Below are gap between filled and empty levels and maximum atomic spin moment of 10 point defects in crystals that contain iodine. We calculated them with GPAW at the HSE06@PBE level. All calculations start from structures relaxed with r2SCAN.

```
crystal  crystal structure                                            defect  gap between filled and empty levels (eV)  max. spin moment of an atom (μB)
K5ICl4                R-3m        Cl vacancy (site 2 of 2), cell of 29 atoms                                     0.527                             0.007
BiSI                  Pnma                      Bi vacancy, cell of 23 atoms                                     0.539                             0.121
TlGeI3                Cmcm  Ge-on-I antisite (site 2 of 2), cell of 30 atoms                                     0.734                             0.094
BaIF                P4/nmm                       I vacancy, cell of 23 atoms                                     0.748                             0.014
ZnI2O6                P2_1                                          12.5% Si                                     0.896                             0.142
NbS2I2                   –                                   8.33% Te, sheet                                     0.980                             0.284
Cs2IF               P4/mbm                        Te-doped, cell of 32 atoms                                     1.571                             0.316
BaI2                 P-62m                        Se-doped, cell of 27 atoms                                     1.607                             0.276
NaAlI4                Pnma         I vacancy (site 1 of 3), cell of 23 atoms                                     1.629                             0.205
NaIO4               I4_1/a                         N-doped, cell of 24 atoms                                     2.556                             0.297
```

The maximum atomic spin moment ranges from 0.007 μB for the Cl vacancy in K5ICl4 to 0.316 μB for Te-doped Cs2IF. Where the maximum atomic spin moment is larger, the gap between filled and empty levels is usually larger too. The Bi vacancy in BiSI breaks the pattern when set beside the I vacancy in BaIF. Its maximum atomic spin moment is larger (0.121 μB against 0.014 μB). Its gap between filled and empty levels, however, is smaller (0.539 eV against 0.748 eV). The tendency also fails for NbS2I2 with 8.33% Te and the I vacancy in NaAlI4. NbS2I2 with 8.33% Te has a larger maximum atomic spin moment than the I vacancy in NaAlI4 (0.284 μB vs. 0.205 μB). Its gap between filled and empty levels, however, is smaller than that of the I vacancy in NaAlI4 (0.980 eV vs. 1.629 eV).